This table covers band gaps for 16 crystals that contain oxygen. The numbers come from calculations. They were run in GPAW with r2SCAN. The structures came from an earlier relaxation. That relaxation used PBEsol. The mean atomic mass comes straight from the chemical formula. It is not part of the calculations.

| crystal | structure | mean atomic mass (u) | band gap (eV) |
|---|---|---|---|
| CO2 | P4_12_12 | 14.67 | 7.45 |
| VAlO4 | P-42_1m | 23.65 | 1.19 |
| Mg3NiO4 | Pm-3m | 24.45 | 1.18 |
| TiO2 | I4_1/amd | 26.62 | 2.57 |
| Li2NbCo3O8 | R-3m | 29.40 | 1.61 |
| NaYSO | Pmm2 | 39.99 | 2.45 |
| Sc2SeO2 | I4/mmm | 40.18 | 1.58 |
| ScZn2GaIn2O8 | Pm | 43.08 | 2.12 |
| TaAlGe2O6 | P4/mmm | 44.92 | 1.60 |
| Al2PbO4 | Ama2 | 46.45 | 4.40 |
| Ba2SeSO6 | Pm | 48.17 | 4.15 |
| KBaNbSnO6 | F-43m | 48.40 | 3.83 |
| LuAlO3 | R3c | 49.99 | 6.16 |
| TaO2F | P4/mmm | 57.99 | 1.98 |
| Ba2ZrSnO6 | P4/mmm | 58.06 | 3.08 |
| BaZrNbPbO6 | Pmm2 | 62.47 | 0.00 |

The top value of the band gap belongs to CO2: 7.45 eV. The bottom value belongs to BaZrNbPbO6: 0.00 eV. Compare the mean atomic mass with the band gap. No clear pattern appears.